### Table: Debye temperature and elastic constant C44 of crystals that contain ruthenium

Below are Debye temperature and elastic constant C44 of 16 crystals that contain ruthenium. All values come from SevenNet-0 calculations run in SevenNet.

| crystal | structure | elastic Debye temperature (K) | C44 (GPa) |
|---|---|---|---|
| Ca3Ru2O7 | I4/mmm | 410.86 | 41 |
| AgPt2Ru | P3m1 | 205.31 | 17 |
| Ti4Ru2CN | P-3m1 | 432.11 | 56 |
| Sr2HfRuO6 | P4/mmm | 450.62 | 60 |
| NiRuSn8 | I-4c2 | 149.93 | 9 |
| Co3RuSi8 | R-3m | 226.40 | 26 |
| RuO2 | Pa-3 | 518.87 | 88 |
| TiAlCoRu | F-43m | 408.48 | 73 |
| Au4Ru | R-3m | 153.67 | 11 |
| YVRu2 | P4/mmm | 258.55 | 22 |
| TaAlRu2 | P4/mmm | 306.48 | 56 |
| Al3CoNiRu | P4mm | 429.16 | 81 |
| Al2CoRu | P4/mmm | 406.13 | 73 |
| Ir3Ru7 | P-6m2 | 232.52 | 41 |
| Al2CuIrRu2 | P4/mmm | 304.71 | 76 |
| NiAgRu2 | P4mm | 271.23 | 71 |

Crystals with a higher Debye temperature mostly have a higher elastic constant C44. Not every pair follows this. For Ti4Ru2CN the Debye temperature is 432.11 K, for Al2CuIrRu2 it is 304.71 K, yet the elastic constant C44 of Ti4Ru2CN, at 56 GPa, is lower than the 76 GPa of Al2CuIrRu2. With almost equal Debye temperature, 410.86 K for Ca3Ru2O7 and 408.48 K for TiAlCoRu, the two still differ clearly in elastic constant C44, at 41 GPa and 73 GPa.